# Summary of computed minimum direct gaps for crystals of space group Fm-3m that contain oxygen

The table lists the minimum direct gaps of 10 crystals of space group Fm-3m that contain oxygen, calculated with SCAN in GPAW. All crystal structures had been relaxed with PBE before these calculations. The mean atomic mass column was determined from the composition alone and did not depend on the calculations.

```
crystal    mean atomic mass (u)  minimum direct gap (eV)
Ba2ZnTeO6                    56                    0.933
ZrTiGe2O6                    38                    1.845
BaSrTi2O6                    42                    2.179
Ba2ZnMoO6                    53                    2.623
Ba2ZrTiO6                    51                    2.735
K2TaSbO6                     48                    2.835
Sr2ZrTiO6                    41                    2.890
Ca2ZrTiO6                    32                    2.953
Ba2TaBiO6                    76                    3.002
Ba2LaTaO6                    69                    3.966
```

The mean atomic mass and the minimum direct gap did not show any consistent trend with respect to each other in this set. The largest minimum direct gap in the set belonged to Ba2LaTaO6, at 3.966 eV, while Ba2ZnTeO6 had the smallest minimum direct gap, at 0.933 eV.